Mean nearest-neighbour distance and maximum zone-centre phonon frequency without LO shift of crystals that contain oxygen

The table lists the calculated mean nearest-neighbour distance and maximum zone-centre phonon frequency without LO shift of 13 crystals that contain oxygen, obtained with vdW-DF-C09 in SIESTA.

\begin{tabular}{lrrr}
\hline
crystal & structure & mean nearest-neighbour distance (Å) & max. phonon at Γ, no LO shift (cm⁻¹) \\
\hline
Ca2SO & P4/mmm & 2.6441 & 372.15 \\
SrTiO3 & cubic perovskite & 2.1122 & 544.51 \\
Ba2PbO4 & I4/mmm & 2.2812 & 588.52 \\
MgZn2O3 & I-4m2 & 1.9785 & 599.38 \\
Cu2O & Pn-3m & 1.8383 & 656.71 \\
GaInCu2O4 & P-3m1 & 1.9111 & 723.24 \\
YGaO3 & cubic perovskite & 2.0632 & 735.91 \\
IrO2 & rutile & 1.9558 & 764.80 \\
Li2NbSbO6 & R-3 & 1.9662 & 803.59 \\
GeO2 & rutile & 1.9034 & 809.99 \\
TiO2 & Pbcn & 1.8714 & 815.30 \\
Li2TaNbO6 & R-3 & 1.9856 & 893.19 \\
NiH2O2 & P-3m1 & 1.2051 & 3456.54 \\
\hline
\end{tabular}

The mean nearest-neighbour distance ranges from 1.2051 Å for NiH2O2 to 2.6441 Å for Ca2SO. In most cases the mean nearest-neighbour distance is smaller where the maximum zone-centre phonon frequency without LO shift is higher. Li2TaNbO6 departs from this: its maximum zone-centre phonon frequency without LO shift is higher than that of Cu2O (893.19 cm⁻¹ against 656.71 cm⁻¹), yet its mean nearest-neighbour distance is larger (1.9856 Å against 1.8383 Å).